### Calculated volume per atom, maximum zone-centre phonon frequency without LO shift, minimum direct gap and effective electron mass of crystals that contain germanium

We calculated the volume per atom, maximum zone-centre phonon frequency without LO shift, minimum direct gap and effective electron mass of 6 crystals that contain germanium with PBEsol, using CP2K, and the results are collected in the following table.

| crystal | volume per atom (Å³) | max. phonon at Γ, no LO shift (cm⁻¹) | minimum direct gap (eV) | electron mass (mₑ) |
|---|---|---|---|---|
| TiGe2SnO6 (Fm-3m) | 12.4 | 847 | 1.786 | 0.28 |
| Hf2GeN4 (P2_1/m) | 14.5 | 870 | 1.522 | 0.41 |
| CaGeS2 (R-3m) | 21.3 | 259 | 1.505 | 0.27 |
| TiNiGe (half-Heusler) | 14.8 | 287 | 1.350 | 0.88 |
| GeSnC6 (P-42m) | 9.5 | 981 | 0.815 | 0.49 |
| RbLiGe2 (Imm2) | 40.1 | 326 | 0.744 | 0.55 |

For most of the crystals, a larger minimum direct gap goes together with a smaller effective electron mass. An exception is TiGe2SnO6: its minimum direct gap (1.786 eV) is larger than that of CaGeS2 (1.505 eV), yet its effective electron mass (0.28 mₑ) is larger than that of CaGeS2 (0.27 mₑ). The effective electron mass ranges from 0.27 mₑ for CaGeS2 to 0.88 mₑ for TiNiGe.